The table below lists the maximum shift of a host atom and defect formation energy of 13 hydrogen interstitials in crystals that contain germanium, calculated with MACE-MPA-0 in MACE.

```json
[
  {"crystal": "TiNbSiGe", "crystal structure": "Cm", "defect": "H interstitial, cell of 33 atoms", "max. shift of a host atom (Å)": 0.94, "defect formation energy (eV)": 0.76},
  {"crystal": "GeC7", "crystal structure": "P-43m", "defect": "H interstitial, cell of 65 atoms", "max. shift of a host atom (Å)": 0.42, "defect formation energy (eV)": 0.93},
  {"crystal": "Ge", "crystal structure": "P6_3/mmc", "defect": "H interstitial, cell of 33 atoms", "max. shift of a host atom (Å)": 0.38, "defect formation energy (eV)": 1.17},
  {"crystal": "GeSn3O8", "crystal structure": "Cmmm", "defect": "H interstitial, cell of 25 atoms", "max. shift of a host atom (Å)": 0.31, "defect formation energy (eV)": 0.03},
  {"crystal": "ZrHfTiGeO8", "crystal structure": "I-4", "defect": "H interstitial, cell of 25 atoms", "max. shift of a host atom (Å)": 0.30, "defect formation energy (eV)": 0.24},
  {"crystal": "SiGeSn2O8", "crystal structure": "Cmmm", "defect": "H interstitial, cell of 25 atoms", "max. shift of a host atom (Å)": 0.26, "defect formation energy (eV)": 0.15},
  {"crystal": "GeO2", "crystal structure": "P4_2/mnm", "defect": "H interstitial, cell of 25 atoms", "max. shift of a host atom (Å)": 0.25, "defect formation energy (eV)": 0.33},
  {"crystal": "Si3Ge2Sn", "crystal structure": "P3m1", "defect": "H interstitial, +1% biaxial strain in the (0001) plane, cell of 25 atoms", "max. shift of a host atom (Å)": 0.24, "defect formation energy (eV)": 0.68},
  {"crystal": "Ge3N4", "crystal structure": "P6_3/m", "defect": "H interstitial, cell of 29 atoms", "max. shift of a host atom (Å)": 0.20, "defect formation energy (eV)": -0.22},
  {"crystal": "Ga4GeO8", "crystal structure": "C2/m", "defect": "H interstitial, cell of 27 atoms", "max. shift of a host atom (Å)": 0.19, "defect formation energy (eV)": -0.31},
  {"crystal": "ZrHfGe2O8", "crystal structure": "I-4", "defect": "H interstitial, cell of 25 atoms", "max. shift of a host atom (Å)": 0.18, "defect formation energy (eV)": 0.14},
  {"crystal": "HfGe5N8", "crystal structure": "I-4", "defect": "H interstitial, cell of 29 atoms", "max. shift of a host atom (Å)": 0.15, "defect formation energy (eV)": -0.25},
  {"crystal": "Si2GeN4", "crystal structure": "Cc", "defect": "H interstitial, cell of 29 atoms", "max. shift of a host atom (Å)": 0.10, "defect formation energy (eV)": 0.04}
]
```

With 1.17 eV, the defect formation energy of the H interstitial in Ge is the highest in this table. The defect formation energy of the H interstitial in Ga4GeO8, -0.31 eV, is the lowest. Crystals with a larger maximum shift of a host atom tend to have a higher defect formation energy as well. The H interstitial in GeSn3O8 and the H interstitial in Si3Ge2Sn go against this tendency. The maximum shift of a host atom is 0.31 Å for the H interstitial in GeSn3O8 and 0.24 Å for the H interstitial in Si3Ge2Sn, so it is larger for the H interstitial in GeSn3O8, but the defect formation energy of the H interstitial in GeSn3O8 is lower: 0.03 eV compared with 0.68 eV. If you split the table into the 3 crystals that contain nitrogen and the rest, the mean defect formation energy is -0.14 eV for the first group and 0.41 eV for the second.

The defects are neutral, and their energies are given for atoms exchanged with the pure elements.